# Crystals that contain silicon and their calculated formation energy, minimum direct gap and mean nearest-neighbour distance

The following table holds calculated values. It gives the formation energy, minimum direct gap and mean nearest-neighbour distance for 7 crystals that contain silicon. The calculations used PBEsol in VASP. Mean atomic mass comes directly from the formula. The calculations do not produce it.

| crystal | formation energy (eV/atom) | mean atomic mass (u) | minimum direct gap (eV) | mean nearest-neighbour distance (Å) |
|---|---|---|---|---|
| Li8SiO6 (P6_3cm) | -2.23 | 12.0 | 4.570 | 1.84 |
| TiSi3O8 (Fmm2) | -2.91 | 21.7 | 4.333 | 1.63 |
| Si3Bi4O12 (I-43d) | -2.11 | 58.5 | 4.011 | 1.76 |
| ZrSiO4 (I4_1md) | -2.99 | 30.6 | 2.927 | 1.81 |
| SiGeSn2O8 (Imm2) | -1.95 | 38.8 | 1.642 | 1.86 |
| WSiGe2O8 (C2) | -1.88 | 40.4 | 1.503 | 1.71 |
| CuSiSbS (R3m) | -0.16 | 61.4 | 0.889 | 2.29 |

No crystal in the table has a minimum direct gap above that of Li8SiO6, which is 4.570 eV. None has a minimum direct gap below that of CuSiSbS, which is 0.889 eV. Crystals with a larger minimum direct gap mostly have a lower mean atomic mass. Si3Bi4O12 and SiGeSn2O8 form an exception. Si3Bi4O12 has the larger minimum direct gap of the two, with 4.011 eV against 1.642 eV. Its mean atomic mass, however, is higher, with 58.5 u against 38.8 u.

A calculated result does not prove that a crystal can be made. Some of these crystals exist only on paper.